For 8 crystals that contain magnesium, the table gives the band gaps. The calculations used PBE as implemented in FLEUR. Unlike the other columns, the mean atomic mass comes from the formula, not from the calculations.

| crystal | structure | band gap (eV) | mean atomic mass (u) |
|---|---|---|---|
| Mg2Pt | antifluorite | 0.0 | 81 |
| MgCoO2 | P3m1 | 0.3 | 29 |
| Li2Mg4NiPt | R-3m | 0.0 | 46 |
| BaMgTeSe | R3m | 1.7 | 92 |
| MgS | rock salt | 2.8 | 28 |
| MgF2 | rutile | 6.9 | 21 |
| Mg6ZnS7 | R-3m | 1.9 | 31 |
| MgPbSeS | P4/mmm | 0.0 | 86 |

There is a tendency for the band gap to decrease as the mean atomic mass increases. For BaMgTeSe and Li2Mg4NiPt the order is not as expected. BaMgTeSe has a higher mean atomic mass (92 u against 46 u) and a larger band gap (1.7 eV against 0.0 eV). The band gaps here come from PBE, which usually gives values smaller than measured ones. The calculations say nothing about whether each of these crystals can be made. Some are known only on paper.